### Crystals of three elements: minimum optical phonon frequency and maximum zone-centre phonon frequency without LO shift

Below are minimum optical phonon frequency and maximum zone-centre phonon frequency without LO shift of 9 crystals of three elements, calculated with PET-OMAD-S using UPET. The mean atomic mass needs no calculation, just the formula.

| crystal | structure | mean atomic mass (u) | min. optical phonon at Γ (cm⁻¹) | max. phonon at Γ, no LO shift (cm⁻¹) |
|---|---|---|---|---|
| Pb3BiN | Pm-3m | 169 | -156.79 | 70 |
| YAlRh3 | cubic perovskite | 85 | -103.17 | 519 |
| ZrHf3Si4 | Pmm2 | 92 | -100.14 | 359 |
| Nb3CN2 | C2/m | 53 | -64.69 | 654 |
| Hf7NbSi8 | Pmmm | 98 | -41.56 | 348 |
| Na6CdBr8 | Fm-3m | 59 | 49.04 | 199 |
| PdPtTe2 | P-3m1 | 139 | 65.12 | 176 |
| ZrHfO4 | Pc | 56 | 100.41 | 707 |
| Si3SnC4 | Cm | 31 | 106.09 | 1139 |

Where the mean atomic mass is higher, the maximum zone-centre phonon frequency without LO shift is mostly lower. ZrHf3Si4 breaks the pattern relative to Na6CdBr8, with a higher mean atomic mass (92 u vs 59 u) but a higher maximum zone-centre phonon frequency without LO shift (359 cm⁻¹ vs 199 cm⁻¹). The highest maximum zone-centre phonon frequency without LO shift belongs to Si3SnC4 (1139 cm⁻¹) and the lowest to Pb3BiN (70 cm⁻¹). Any negative phonon frequency in the table is really an imaginary frequency, so this form of the structure is not stable.